Table of work function and density of states near the Fermi level: films with (010) faces that contain molybdenum

This table holds work function and density of states near the Fermi level of 12 films with (010) faces that contain molybdenum, all worked out by calculation in GPAW 26.7.0 with LDA. Before these calculations, each structure was relaxed using PBEsol.

```json
[
  {"crystal": "ReWMo(010)", "crystal structure": "–", "film": "9 Å, Re at the surface", "work function (eV)": 5.161, "DOS within 0.2 eV of the Fermi level (states/eV per atom)": 0.95},
  {"crystal": "Nb2WMo(010)", "crystal structure": "Cmmm", "film": "6.8 Å", "work function (eV)": 4.918, "DOS within 0.2 eV of the Fermi level (states/eV per atom)": 1.09},
  {"crystal": "TaWMo(010)", "crystal structure": "–", "film": "9 Å, Ta at the surface", "work function (eV)": 5.009, "DOS within 0.2 eV of the Fermi level (states/eV per atom)": 0.67},
  {"crystal": "RuWMo(010)", "crystal structure": "–", "film": "9 Å, Ru at the surface", "work function (eV)": 5.095, "DOS within 0.2 eV of the Fermi level (states/eV per atom)": 1.17},
  {"crystal": "Ti3MoCN(010)", "crystal structure": "Imm2", "film": "8.4 Å", "work function (eV)": 3.910, "DOS within 0.2 eV of the Fermi level (states/eV per atom)": 0.85},
  {"crystal": "TaW2Mo(010)", "crystal structure": "–", "film": "9 Å, Ta at the surface", "work function (eV)": 5.027, "DOS within 0.2 eV of the Fermi level (states/eV per atom)": 0.70},
  {"crystal": "WMo(010)", "crystal structure": "–", "film": "9 Å, Mo at the surface", "work function (eV)": 4.975, "DOS within 0.2 eV of the Fermi level (states/eV per atom)": 0.83},
  {"crystal": "Mo2C(010)", "crystal structure": "Pbcn", "film": "9.0 Å", "work function (eV)": 4.466, "DOS within 0.2 eV of the Fermi level (states/eV per atom)": 0.71},
  {"crystal": "RuW2Mo(010)", "crystal structure": "–", "film": "9 Å, Ru at the surface", "work function (eV)": 5.061, "DOS within 0.2 eV of the Fermi level (states/eV per atom)": 1.18},
  {"crystal": "MoP2(010)", "crystal structure": "Cmc2_1", "film": "11.1 Å", "work function (eV)": 5.077, "DOS within 0.2 eV of the Fermi level (states/eV per atom)": 0.25},
  {"crystal": "NbW2Mo(010)", "crystal structure": "–", "film": "9 Å, Nb at the surface", "work function (eV)": 4.912, "DOS within 0.2 eV of the Fermi level (states/eV per atom)": 0.71},
  {"crystal": "TiMo(010)", "crystal structure": "Cmmm", "film": "6.9 Å", "work function (eV)": 4.923, "DOS within 0.2 eV of the Fermi level (states/eV per atom)": 1.19}
]
```

Knowing the work function of a crystal in this table says little about its density of states near the Fermi level. TiMo(010) has the highest density of states near the Fermi level in the table, at 1.19 states/eV per atom, and MoP2(010) the lowest, at 0.25 states/eV per atom. TaW2Mo(010) (5.027 eV) and MoP2(010) (5.077 eV) are close in work function, yet their density of states near the Fermi level values, 0.70 states/eV per atom and 0.25 states/eV per atom, differ clearly.